Listed below are 13 films with (0001) faces with their net spin moment per atom and density of states near the Fermi level, all calculated with WC in FLEUR MaX-R8.1. Prior to these calculations, PBEsol was used to relax the structures.

| crystal | crystal structure | film | net moment per atom (μB) | DOS within 0.2 eV of the Fermi level (states/eV per atom) |
|---|---|---|---|---|
| Co(0001) | – | 10 Å, Co at the surface | 1.596 | 0.95 |
| Ti6AlPb(0001) | – | 10 Å, Al at the surface | 0.250 | 1.34 |
| Co3Ir2(0001) | – | 10 Å, Ir at the surface | 1.049 | 1.12 |
| Co3Mo(0001) | P6_3/mmc | 8.1 Å | 0.328 | 1.06 |
| Co3Rh2(0001) | – | 10 Å, Rh at the surface | 1.160 | 1.34 |
| VSi2(0001) | – | 10 Å, V at the surface | 0.160 | 0.69 |
| Ti6InPb(0001) | – | 10 Å, In at the surface | 0.250 | 1.32 |
| CoNi3(0001) | P6_3/mmc | 8.0 Å | 0.945 | 1.39 |
| Ti6SnPb(0001) | – | 10 Å, Sn at the surface | 0.187 | 1.31 |
| Fe3Sn(0001) | – | 8 Å, Sn at the surface | 1.675 | 0.71 |
| Ni(0001) | hcp | 8.0 Å | 0.652 | 1.98 |
| Pr2O3(0001) | P-3m1 | 5.9 Å | 0.800 | 2.00 |
| CoIr2(0001) | CdI2 type | 19.1 Å | 0.544 | 1.26 |

Comparing net spin moment per atom with density of states near the Fermi level across the entries reveals no clear pattern. At 1.675 μB, the net spin moment per atom of Fe3Sn(0001) is the largest listed. VSi2(0001) sits at the other end with 0.160 μB.